Calculated band gaps of crystals that contain yttrium

The data set covers 9 crystals that contain yttrium. Their band gaps are computed values, from PBEsol calculations run in Quantum ESPRESSO 7.5. Before these calculations, all geometries had been optimised using PBE. Mean atomic mass depends only on the formula, so it is listed as given rather than computed.

```
crystal,band gap (eV),mean atomic mass (u)
Y6SnPb (P4/mmm),0.000,107.4
Y3Au3Se4S2 (R3),0.000,103.1
YGa5Co (P4/mmm),0.000,70.9
YAlGe (I4_1md),0.000,62.8
La2YNbO7 (Ama2),2.974,52.0
YGaN2 (P-4m2),0.330,46.7
Y3Sc3InN7 (R3m),0.338,43.9
YSc3InN5 (R3m),0.468,40.9
YAl2N3 (Immm),1.288,30.8
```

On the whole, mean atomic mass and band gap move in opposite directions: where the mean atomic mass is higher, the band gap tends to be smaller. One counter-example is La2YNbO7, whose mean atomic mass of 52.0 u is higher than the 43.9 u of Y3Sc3InN7. Even so, its band gap is larger, at 2.974 eV compared with 0.338 eV.